The table lists 7 point defects in crystals that contain yttrium with their substitution energy and change in volume per atom, calculated with MACE-MPA-0 in MACE.

```
crystal   crystal structure                      defect  substitution energy (eV)  change in volume (%)
YB2                  P6/mmm   C-doped, cell of 24 atoms                     0.483                  -1.6
YNi5                 P6/mmm  Ca-doped, cell of 36 atoms                     1.264                   0.2
YAlO3                  R-3c  Cd-doped, cell of 40 atoms                     7.813                   5.6
YAlIn2N4                 Pm  Cd-doped, cell of 32 atoms                     3.863                  -0.5
YNbB4                  Pmmm  Hf-doped, cell of 24 atoms                    -0.706                   0.7
YGa5Co               P4/mmm  Ni-doped, cell of 28 atoms                    -0.043                   0.2
YPtBi          half-Heusler  Si-doped, cell of 24 atoms                     0.363                  -2.1
```

Of all entries, the substitution energy is highest for Cd-doped YAlO3, at 7.813 eV, and lowest for Hf-doped YNbB4, at -0.706 eV. The change in volume per atom does not follow the substitution energy in any clear way here. Defect energies are given for neutral defects, with atoms exchanged with the pure elements.